Effective hole mass, effective electron mass and band gap of crystals of four elements

We begin with a table of 8 crystals of four elements and their effective hole mass, effective electron mass and band gap. The values come from calculations with PBEsol, carried out in VASP.

| crystal | hole mass (mₑ) | electron mass (mₑ) | band gap (eV) |
|---|---|---|---|
| LiTa2CuO6 (R-3) | 2.3 | 0.60 | 0.944 |
| Mg2CdGe3O6 (Cm) | 1.6 | 0.50 | 1.321 |
| BaSc2HfO6 (Pmc2_1) | 1.5 | 1.28 | 3.479 |
| Li4Si2PN3 (Amm2) | 0.9 | 0.33 | 0.528 |
| Mg2GaCuS4 (I-42m) | 0.8 | 0.20 | 1.612 |
| YNbPb2O6 (Amm2) | 0.7 | 0.44 | 2.736 |
| BaCaMg4P4 (P2/m) | 0.3 | 0.36 | 1.137 |
| AlIn2As2P (Pm) | 0.1 | 0.04 | 0.402 |

- If we compare the effective electron mass with the effective hole mass, we see a general tendency for a larger effective electron mass to come with a larger effective hole mass.
- An exception is YNbPb2O6. Its effective electron mass (0.44 mₑ) is larger than that of Li4Si2PN3 (0.33 mₑ), while its effective hole mass (0.7 mₑ) is smaller than that of Li4Si2PN3 (0.9 mₑ).
- Among the crystals, 4 contain oxygen. Their mean effective hole mass is 1.5 mₑ, against 0.5 mₑ for the other crystals.
- Among the crystals in the table, LiTa2CuO6 has the largest effective hole mass (2.3 mₑ), and AlIn2As2P has the smallest effective hole mass (0.1 mₑ).